# A comparison of density of states near the Fermi level and defect formation energy across point defects in crystals that contain zinc

For 7 point defects in crystals that contain zinc, the density of states near the Fermi level and defect formation energy were calculated with r2SCAN, using GPAW 26.7.0, and the results are collected in the following table.

```
crystal	crystal structure	defect	DOS within 0.4 eV of the Fermi level (states/eV per atom)	defect formation energy (eV)
ZnAu	CsCl type	Zn vacancy, cell of 31 atoms	0.2	0.50
Ba3ZnRu2O9	P-3m1	Ru vacancy, cell of 29 atoms	0.6	6.64
LiZn2Ru	Heusler	Zn vacancy, cell of 31 atoms	0.5	2.13
Zn5Cd	P-6m2	Cd vacancy, cell of 23 atoms	0.3	-0.20
HfZn2	cubic Laves	Zn-on-Hf antisite, cell of 24 atoms	0.7	-0.34
ZrZn2	cubic Laves	B interstitial, cell of 25 atoms	0.7	1.17
ZnSnAs2	R3m	Zn-on-As antisite (next to 1 Sn and 3 Zn), cell of 28 atoms	0.2	2.23
```

In these data, knowledge of the density of states near the Fermi level gives little indication of the defect formation energy. The defects considered are neutral, and their energies refer to atoms exchanged with the pure elements.